The table below lists the minimum optical phonon frequency, bulk modulus, transverse speed of sound and Poisson's ratio of 15 crystals that contain germanium, all calculated with PET-OMAD-S in UPET.

```
crystal             min. optical phonon at Γ (cm⁻¹)  bulk modulus (GPa)  transverse speed of sound (km/s)  Poisson's ratio
Si9GeC2 (Cm)                                     74                 107                              4.64            0.253
SiGe5N8 (I-4)                                   150                 199                              4.34            0.281
WMoSi2Ge2 (Cmmm)                                166                 195                              3.96            0.197
Ti3VSi2Ge2 (Pm)                                 142                 145                              3.82            0.262
Si7Ge5 (P3m1)                                    45                  78                              3.54            0.254
Ni3Ge (Cu3Au type)                              173                 208                              3.14            0.305
ZrTiGe2 (P-6m2)                                 195                 119                              3.05            0.285
Ti2SiGe (Immm)                                  122                 127                              2.79            0.348
CaGaGeH (P3m1)                                  143                  54                              2.73            0.243
Si5Ge3Sn4 (Cm)                                   25                  52                              2.44            0.294
Pt2SiGe (Pmn2_1)                                 31                 175                              2.12            0.348
Ge4SnTe2Se3 (R3m)                                39                  41                              1.93            0.267
Ge5Sn7 (P3m1)                                    20                  46                              1.90            0.308
Pt6Si2Ge (Fmmm)                                  53                 208                              1.79            0.390
Ge4Sn2Pb3C (Imm2)                                22                  50                              1.74            0.314
```

As a rule of thumb for this table, the Poisson's ratio is lower in crystals whose transverse speed of sound is higher. The tendency does not hold everywhere. Compare SiGe5N8 and CaGaGeH: the transverse speed of sound is 4.34 km/s for SiGe5N8 and 2.73 km/s for CaGaGeH, while the Poisson's ratio is 0.281 for SiGe5N8 and 0.243 for CaGaGeH, so the Poisson's ratio of SiGe5N8 is higher. Pt6Si2Ge has the highest Poisson's ratio here, 0.390, while WMoSi2Ge2 has the lowest Poisson's ratio, 0.197.

A calculation of this type does not establish that a crystal can be made, and some of the crystals considered here exist only on paper.